## Calculated values of work function and density of states near the Fermi level, films that contain copper

Below are the work function and density of states near the Fermi level of 8 films that contain copper. All values come from PW91 calculations run in GPAW. Geometries come from a prior relaxation with PBEsol.

| crystal | crystal structure | film | work function (eV) | DOS within 0.2 eV of the Fermi level (states/eV per atom) |
|---|---|---|---|---|
| ZnCu2Hg(110) | Pmmm | 4.3 Å | 4.394 | 0.419 |
| Al2CoCu(110) | P4/mmm | 8.0 Å | 4.661 | 0.512 |
| Al4Cu(110) | Immm | 9.0 Å | 3.954 | 0.394 |
| Al2Cu(010) | Cmmm | 5.8 Å | 4.436 | 0.359 |
| MgZn2CuO4(010) | – | 11 Å, Cu at the surface | 6.097 | 0.314 |
| Cu3Au(111) | – | 11 Å, Cu at the surface | 4.924 | 0.365 |
| InCuO2(11-20) | R3m | 5.1 Å | 4.677 | 0.464 |
| CuIr2(101) | I4/mcm | 8.8 Å | 5.068 | 1.096 |

The data give no clear connection between work function and density of states near the Fermi level. Across the table, CuIr2(101) is at the top end of the density of states near the Fermi level range with 1.096 states/eV per atom, and MgZn2CuO4(010) is at the bottom end with 0.314 states/eV per atom.